# Calculated minimum direct gap and energy above the bulk for sheets that contain molybdenum

Listed here are the minimum direct gap and energy above the bulk of 8 sheets that contain molybdenum. All values were obtained from PBE+D3(BJ) calculations run in VASP.

| crystal | form | minimum direct gap (eV) | energy above the bulk (J/m²) |
|---|---|---|---|
| ZrMo2O8 | 2 layers | 3.27 | 0.5 |
| ZrMoTeO8 | 2 layers | 3.20 | 0.5 |
| WMo2Se2S4 | single layer | 1.72 | 0.5 |
| W2Mo2TeSe7 | single layer | 1.48 | 0.6 |
| Mo5Te3Se7 | single layer | 1.44 | 0.6 |
| Mo3Te2Se3S | 2 layers | 1.27 | 0.5 |
| WMoSe3S | 3 layers | 0.95 | 0.6 |
| WMoTe3S | 3 layers | 0.54 | 0.6 |

Of all entries, ZrMo2O8 has the largest minimum direct gap, at 3.27 eV, while WMoTe3S has the smallest minimum direct gap, at 0.54 eV. Energy above the bulk and minimum direct gap run roughly against each other: the crystals with a higher energy above the bulk mostly have a smaller minimum direct gap. An exception is found for W2Mo2TeSe7 and Mo3Te2Se3S: W2Mo2TeSe7 has the higher energy above the bulk of the two (0.6 J/m² against 0.5 J/m²), yet its minimum direct gap is larger (1.48 eV against 1.27 eV). Of the crystals listed, 4 contain sulfur. Their mean minimum direct gap is 1.12 eV, against 2.35 eV for the remainder.